## Lattice parameters a computed for crystals with the zinc-blende structure

For 7 crystals with the zinc-blende structure we compute the lattice parameters a with RPBE+D3(BJ), using GPAW, and collect the results in the table below. The mean atomic mass does not come from the calculations. It follows directly from the formula.

| crystal | mean atomic mass (u) | a (Å) |
|---|---|---|
| MgTe | 76.0 | 6.1696 |
| AlAs | 51.0 | 5.5133 |
| HgS | 116.3 | 5.7818 |
| CuI | 95.2 | 5.7786 |
| ZnS | 48.7 | 5.2636 |
| BN | 12.4 | 3.5746 |
| HgSe | 139.8 | 6.0004 |

Crystals with a larger lattice parameter a mostly have a higher mean atomic mass as well. MgTe and HgS depart from the trend. With a lattice parameter a of 6.1696 Å, MgTe exceeds HgS (5.7818 Å), yet the mean atomic mass of MgTe, 76.0 u, is lower than that of HgS, 116.3 u. MgTe shows the largest lattice parameter a in the table (6.1696 Å), while BN shows the smallest (3.5746 Å).